# Crystals of four elements: calculated formation energy and density of states near the Fermi level

The formation energy and density of states near the Fermi level in this table belong to 9 crystals of four elements and result from calculations with PBEsol in VASP. The formula alone fixes the mean atomic mass, so this column does not come from the calculations.

| crystal | mean atomic mass (u) | formation energy (eV/atom) | DOS within 0.2 eV of the Fermi level (states/eV per atom) |
|---|---|---|---|
| Pd2PtIrSi4 (Pm) | 89 | -0.72 | 0.23 |
| CrW3C2N2 (Fmm2) | 82 | -0.37 | 0.38 |
| Sr2NbAsTe6 (P-3m1) | 111 | -0.57 | 0.46 |
| Ca3Hf3Pb2C2 (P-4m2) | 109 | -0.28 | 0.53 |
| MnFe2CoGe2 (P3m1) | 62 | -0.21 | 0.63 |
| Co3IrSi3Ge (Pm) | 66 | -0.55 | 0.46 |
| NiPtSiGe (P4mm) | 89 | -0.43 | 0.27 |
| SrCaSn2Se6 (Imm2) | 84 | -0.85 | 0.14 |
| Ba2TiMoO6 (P4/mmm) | 51 | -2.88 | 0.26 |

- Of all entries, MnFe2CoGe2 shows the highest density of states near the Fermi level (0.63 states/eV per atom) and SrCaSn2Se6 the lowest (0.14 states/eV per atom).
- As the formation energy rises, the density of states near the Fermi level tends to rise too.
- The tendency breaks for NiPtSiGe and Sr2NbAsTe6. With -0.43 eV/atom against -0.57 eV/atom, the formation energy of NiPtSiGe is higher, yet its density of states near the Fermi level (0.27 states/eV per atom) is lower than that of Sr2NbAsTe6 (0.46 states/eV per atom).